## Aluminium vacancies and their maximum shift of a host atom, outward shift of the neighbours and defect formation energy

For 9 aluminium vacancies, the maximum shift of a host atom, outward shift of the neighbours and defect formation energy were calculated with MACE-MPA-0+D3(BJ) using MACE and are given below.

| crystal | crystal structure | defect | max. shift of a host atom (Å) | mean outward shift of neighbours (Å) | defect formation energy (eV) |
|---|---|---|---|---|---|
| MgAl2Se2S2 | I4_1md | Al vacancy, cell of 27 atoms | 0.132 | 0.01 | 5.0 |
| TaAlO4 | Pbcn | Al vacancy, cell of 47 atoms | 0.187 | 0.15 | 12.2 |
| GaAlP2 | P3m1 | Al vacancy (site 2 of 3), cell of 35 atoms | 0.255 | -0.18 | 4.1 |
| AlGa2N3 | P3m1 | Al vacancy, cell of 23 atoms | 0.260 | 0.22 | 9.5 |
| AlAs | zinc blende | Al vacancy, cell of 31 atoms | 0.280 | -0.28 | 3.5 |
| Al3SbAsP | Cm | Al vacancy (next to 1 As, 1 P and 2 Sb), cell of 53 atoms | 0.453 | -0.27 | 2.0 |
| Al5AsP4 | R3m | Al vacancy (site 2 of 5), cell of 69 atoms | 0.485 | -0.39 | 3.1 |
| Al2Ga3InN6 | Cm | Al vacancy (site 1 of 2), cell of 35 atoms | 0.667 | 0.34 | 8.2 |
| Al2SeS | R3m | Al vacancy (next to 1 Al and 3 Se), cell of 27 atoms | 1.161 | -0.68 | 1.8 |

In most cases, the outward shift of the neighbours is larger where the defect formation energy is higher. The tendency is not followed by the Al vacancy in TaAlO4 and the Al vacancy in Al2Ga3InN6. Although the defect formation energy of the Al vacancy in TaAlO4 is higher (12.2 eV against 8.2 eV), its outward shift of the neighbours is smaller than that of the Al vacancy in Al2Ga3InN6 (0.15 Å against 0.34 Å). Values of defect formation energy extend from 1.8 eV, calculated for the Al vacancy in Al2SeS, up to 12.2 eV, calculated for the Al vacancy in TaAlO4. The 3 crystals that contain arsenic have a mean defect formation energy of 2.9 eV, against 6.8 eV for the remaining ones. The defects are neutral, and their energies refer to atoms exchanged with the pure elements.